For 15 crystals of space group P2, we compute the lattice parameter a, lattice parameter b and minimum direct gap with PBE, using SIESTA, and collect the results in the table below.

| crystal | a (Å) | b (Å) | minimum direct gap (eV) |
|---|---|---|---|
| K6BiSbO8 | 5.999 | 7.4630 | 0.87 |
| Na6BiSbO8 | 5.697 | 6.7661 | 0.94 |
| ZrHfGe2O8 | 5.501 | 5.5214 | 3.03 |
| HfSiGeO6 | 5.365 | 6.1544 | 4.30 |
| HfSi2SnO8 | 5.357 | 5.4320 | 2.87 |
| LaYTa2O8 | 5.250 | 5.6568 | 4.13 |
| LaLuTa2O8 | 5.224 | 5.6627 | 4.13 |
| Y2TaNbO8 | 5.147 | 5.5033 | 3.66 |
| LaScTa2O8 | 5.139 | 5.7700 | 4.00 |
| LuYTa2O8 | 5.127 | 5.4866 | 4.35 |
| CaZnW2O8 | 4.984 | 5.9563 | 3.20 |
| LuScTa2O8 | 4.948 | 5.7498 | 3.97 |
| MgCdW2O8 | 4.932 | 5.8910 | 3.05 |
| ZnCdW2O8 | 4.922 | 5.9596 | 2.91 |
| MgZnW2O8 | 4.754 | 5.7853 | 3.05 |

In this table, the lattice parameter a and the minimum direct gap show no clear relation. Averaged over the 4 crystals that contain tungsten, the lattice parameter a is 4.898 Å. For the remaining crystals, the mean is 5.341 Å. K6BiSbO8 has the largest lattice parameter a in the table (5.999 Å), and MgZnW2O8 has the smallest lattice parameter a (4.754 Å). The lattice parameter a is almost the same for HfSiGeO6 (5.365 Å) and HfSi2SnO8 (5.357 Å). Their minimum direct gaps, 4.30 eV and 2.87 eV, are clearly different.